Calculations with vdW-DF-cx in SIESTA 5.4.2 supplied the minimum direct gaps shown below for 16 crystals of three elements. The geometries were taken from an earlier relaxation with PBE. Mean atomic masses are derived from the formulae, not from the calculations.

```
crystal          structure  mean atomic mass (u)  minimum direct gap (eV)
CaMnO3              I4/mcm                 28.60                    0.449
Mg4ZnS5               C2/m                 32.29                    2.243
ZrTiO4             P-42_1m                 33.85                    2.323
CaZrO3              I4/mcm                 35.86                    3.655
CaZrO3    cubic perovskite                 35.86                    3.571
In2Si2O7              C2/m                 36.16                    2.555
ZrGe3O8               P2/m                 36.43                    0.968
MgZn5O6                 R3                 37.27                    1.217
AlInO3                 R32                 37.96                    2.499
Si6GeSn                 Cm                 44.98                    0.621
CsAlO2               Fd-3m                 47.97                    4.275
SrSnO3    cubic perovskite                 50.87                    1.499
GaIn3O6                 R3                 51.02                    1.209
AlIn5N6               P31m                 57.09                    0.238
La3YO6                 R-3                 60.16                    3.870
AlTlO2               Fd-3m                 65.84                    2.360
```

No consistent connection between the minimum direct gap and the mean atomic mass can be seen among these crystals. No crystal in the table exceeds the minimum direct gap of CsAlO2, which is 4.275 eV, and none falls below that of AlIn5N6, which is 0.238 eV. With a minimum direct gap of 2.323 eV, ZrTiO4 nearly matches AlTlO2 (2.360 eV). Its mean atomic mass of 33.85 u, however, is clearly different from the 65.84 u of AlTlO2.